The table below lists the mean nearest-neighbour distance and band gap of 18 crystals of four elements, as calculated with SCAN in GPAW.

| crystal | mean nearest-neighbour distance (Å) | band gap (eV) |
|---|---|---|
| Li2Al2TeSe3 (C2) | 2.463 | 3.1 |
| Li4BN2Cl (P4/mmm) | 1.881 | 2.5 |
| Li2NbAgS4 (P-42m) | 2.376 | 2.3 |
| ZnCdSn2O6 (R3) | 2.053 | 2.0 |
| NaLiNb2N4 (P2/m) | 2.168 | 1.4 |
| RbKSn2O3 (R-3m) | 2.314 | 1.3 |
| KSr2AsI2 (P-6m2) | 3.308 | 1.3 |
| Li4Zn4As3P (P-43m) | 2.507 | 1.3 |
| K2Be2BiAs (P-6m2) | 2.743 | 0.5 |
| LiAgSi2B2 (P-3m1) | 2.240 | 0.0 |
| Mg2Cu2SnSb (P-4m2) | 2.657 | 0.0 |
| TaNbAsP (Imm2) | 2.542 | 0.0 |
| In3SbAsP (P3m1) | 2.625 | 0.0 |
| CoNiMo2Si8 (P2/m) | 2.312 | 0.0 |
| NiPd2PtGe4 (Pm) | 2.424 | 0.0 |
| ZnCu2GeSe4 (I-42m) | 2.399 | 0.0 |
| Cu4BN2Cl (P4/mmm) | 1.875 | 0.0 |
| AlInSbAs (P3m1) | 2.607 | 0.0 |

The largest mean nearest-neighbour distance in the table belongs to KSr2AsI2, at 3.308 Å, and the smallest to Cu4BN2Cl, at 1.875 Å. Ordering the crystals by band gap does not bring any evident order to their mean nearest-neighbour distance. The calculations leave open whether each of these crystals can be made, and some of them have so far existed only on paper.